**The volume per atom, formation energy and band gap of crystals that contain sulfur**

The table below gives the volume per atom, formation energy and band gap of 12 crystals that contain sulfur, calculated with r2SCAN+SOC in the unnamed code. Unlike the other values, the mean atomic mass is fixed by the formula and was not calculated.

\begin{tabular}{lrrrrr}
\hline
crystal & structure & volume per atom (Å³) & formation energy (eV/atom) & mean atomic mass (u) & band gap (eV) \\
\hline
LiGaS2 & I-42d & 19.975 & -1.2139 & 35.20 & 3.62 \\
Li2ZnSiSe2S2 & C2 & 20.659 & -1.0650 & 41.18 & 2.69 \\
BeCu2SiSeS3 & Cm & 17.313 & -0.6549 & 42.42 & 1.59 \\
In2TeS2 & Cc & 30.274 & -0.6218 & 84.27 & 1.44 \\
ZnPbSeS & R3m & 28.333 & -0.5760 & 95.90 & 0.99 \\
Zn6Te3Se2S & P31m & 25.065 & -0.6739 & 80.42 & 0.66 \\
Sn2TeS3 & R-3m & 26.349 & -0.3896 & 76.87 & 0.24 \\
Hg3SeS2 & Imm2 & 26.863 & -0.2611 & 124.14 & 0.00 \\
AlWSe2S2 & Cmmm & 20.692 & -0.5519 & 72.15 & 0.00 \\
HgGeTeS & P4/mmm & 24.397 & 0.0104 & 108.22 & 0.00 \\
ZnCu2PbSe2S2 & Fmm2 & 22.155 & -0.4294 & 77.72 & 0.00 \\
Hg4SeS3 & P3m1 & 26.613 & -0.2541 & 122.19 & 0.00 \\
\hline
\end{tabular}

On the whole, a higher formation energy goes with a smaller band gap. In2TeS2 is an exception: its formation energy is higher than that of Zn6Te3Se2S (-0.6218 eV/atom against -0.6739 eV/atom), yet its band gap is larger (1.44 eV against 0.66 eV). Of the crystals listed, 3 contain mercury. Their mean band gap is 0.00 eV, compared with 1.25 eV for the others.